# Calculated substitution energy and distance to the site's neighbours for point defects in crystals that contain sulfur

We calculate the substitution energy and distance to the site's neighbours of 13 point defects in crystals that contain sulfur with MACE-MPA-0 in MACE 0.3.16 and collect the values in the table below.

| crystal | crystal structure | defect | substitution energy (eV) | mean distance to neighbours (Å) |
|---|---|---|---|---|
| Sb2Te2S | – | Zn-doped, sheet, cell of 30 atoms | -0.215 | 3.177 |
| Hf3Te2Se2S2 | – | P-doped, sheet, cell of 27 atoms | 0.570 | 2.519 |
| CuAsS | Pnma | Co-doped, cell of 24 atoms | 0.403 | 2.234 |
| Zn3CdSeS3 | Cm | Sb-doped, +1.6% biaxial strain in the (001) plane, cell of 32 atoms | 2.162 | 2.574 |
| MnS | R-3m | N-doped, cell of 28 atoms | 1.506 | 2.205 |
| ZnCu2SiS4 | Pmn2_1 | Sb-doped, cell of 32 atoms | 2.167 | 2.535 |
| AlGaTeS2 | Imm2 | Bi-doped, cell of 30 atoms | 1.046 | 2.743 |
| Hg2SeS | P3m1 | Br-doped, cell of 32 atoms | -0.615 | 2.981 |
| Cu2GeS3 | Imm2 | O-doped, cell of 30 atoms | -0.905 | 2.486 |
| Mg2InCuS4 | I-42m | Bi-doped, cell of 32 atoms | 2.943 | 2.756 |
| Cu2ZnSnS4 | I-42m | Pb-doped, cell of 32 atoms | 1.568 | 2.758 |
| Pb2TeS | R-3m | Se-doped, −1.5% biaxial strain in the (0001) plane, cell of 28 atoms | -0.077 | 3.099 |
| KY2CuS4 | Cmcm | Pd-doped, cell of 32 atoms | 0.418 | 2.470 |

Across these crystals, the substitution energy does not follow the distance to the site's neighbours in any clear way. The 3 crystals that contain zinc have a mean substitution energy of 1.966 eV, the others one of 0.507 eV. Each defect is neutral, and its energy counts the exchanged atoms against the pure elements.